## Crystals of space group P6_3/mmc: computed formation energy and volume per atom

Below are 11 crystals of space group P6_3/mmc with their formation energy and volume per atom. The values were calculated with PBEsol, using Quantum ESPRESSO 7.5.

| crystal | formation energy (eV/atom) | volume per atom (Å³) |
|---|---|---|
| AgGeB | 0.543 | 14.7 |
| RuGe | 0.289 | 18.1 |
| Mg2Ge | -0.147 | 19.2 |
| NiIrGe | -0.158 | 13.2 |
| LaZnNi2 | -0.331 | 15.7 |
| ScAl3C3 | -0.382 | 11.5 |
| NiIrSi | -0.505 | 12.0 |
| BaInP | -0.549 | 28.6 |
| MgVN2 | -1.106 | 9.0 |
| CsTaCl3 | -1.326 | 26.4 |
| BaReO3 | -2.006 | 14.7 |

The formation energy is highest for AgGeB (0.543 eV/atom) and lowest for BaReO3 (-2.006 eV/atom). For this set, the volume per atom and the formation energy appear unrelated.